Calculations with PBEsol, run in CP2K, gave the densities of states near the Fermi level of 12 crystals that contain tungsten, which are listed in the table. The calculations started from crystal structures that had been relaxed with PBE+D3(BJ). The mean atomic mass was derived from the formula of each crystal rather than calculated.

| crystal | structure | mean atomic mass (u) | DOS within 0.2 eV of the Fermi level (states/eV per atom) |
|---|---|---|---|
| VWSe2N2 | P4/mmm | 70.12 | 0.68 |
| NbWTe2S2 | P-6m2 | 99.34 | 0.66 |
| TiWTe2S2 | P-6m2 | 91.84 | 0.61 |
| ReWS4 | P-6m2 | 83.05 | 0.57 |
| ReWSe2S2 | P3m1 | 98.69 | 0.46 |
| TaWSe2S2 | P-6m2 | 97.81 | 0.46 |
| TaWSe2S2 | Pm | 97.81 | 0.46 |
| TaWSe3S | P3m1 | 105.63 | 0.44 |
| ReWTe2S2 | P-6m2 | 114.89 | 0.42 |
| WSnSe2N2 | P4mm | 81.42 | 0.42 |
| VWSe4 | P-6m2 | 91.78 | 0.27 |
| TiWSe3S | P3m1 | 83.45 | 0.22 |

Comparing the mean atomic mass with the density of states near the Fermi level gave no clear pattern for the crystals in the table. The density of states near the Fermi level ranged from 0.22 states/eV per atom for TiWSe3S to 0.68 states/eV per atom for VWSe2N2, so these two crystals had the lowest and the highest density of states near the Fermi level in the set. A mean density of states near the Fermi level of 0.43 states/eV per atom was found for the 8 crystals that contain selenium, and one of 0.56 states/eV per atom for all others. A nearly equal mean atomic mass did not mean a similar density of states near the Fermi level: ReWS4 (83.05 u) and TiWSe3S (83.45 u) gave a density of states near the Fermi level of 0.57 states/eV per atom and 0.22 states/eV per atom, respectively.